Calculated density and effective electron mass of crystals that contain zirconium

This table collects our r2SCAN results for the density and effective electron mass of 10 crystals that contain zirconium. We run all calculations in the unnamed code.

| crystal | density (g/cm³) | electron mass (mₑ) |
|---|---|---|
| K4ZrCO6 (Imm2) | 2.78 | 0.59 |
| ZrTi3O8 (C222) | 4.14 | 0.71 |
| Na2La2Zr3O10 (I4/mmm) | 5.06 | 1.19 |
| BaCaZr2O6 (Cmmm) | 5.35 | 0.54 |
| BaSrZr2O6 (R3m) | 5.73 | 0.53 |
| BaSrZr2O6 (I-42m) | 5.81 | 0.70 |
| Ba4CaZr5O15 (Cmmm) | 5.82 | 0.52 |
| BaSrZrSnO6 (I4/mmm) | 6.22 | 0.33 |
| ZrHfGe2O8 (I-4m2) | 6.43 | 0.54 |
| ZrHfTi2O8 (C2/m) | 6.64 | 1.28 |

Sorting by effective electron mass leaves the density without a clear pattern. With almost equal effective electron mass, 0.71 mₑ for ZrTi3O8 and 0.70 mₑ for BaSrZr2O6 (I-42m), the two crystals still differ clearly in density (4.14 g/cm³ and 5.81 g/cm³).